### Band gaps of crystals of space group P6_3/mmc

The values in the following table, the band gaps of 10 crystals of space group P6_3/mmc, were obtained from G0W0@PBE calculations in VASP. All structures had been relaxed with rev-vdW-DF2 before the properties were calculated with a different method. The column with the mean atomic mass comes from the formula of each crystal, not from the calculations.

```
crystal  mean atomic mass (u)  band gap (eV)
CrSe2                    70.0           0.88
WTe2                    146.3           1.10
WSe2                    113.9           1.37
WO2                      71.9           1.73
ZnO                      40.7           1.82
GaS                      50.9           2.36
GaN                      41.9           2.41
AlN                      20.5           3.26
C                        12.0           4.51
BN                       12.4           5.08
```

Crystals with a larger band gap tend to have a lower mean atomic mass. WSe2 and CrSe2 provide a counterexample. The band gap of WSe2 is larger (1.37 eV against 0.88 eV), but the mean atomic mass of WSe2 is higher (113.9 u against 70.0 u).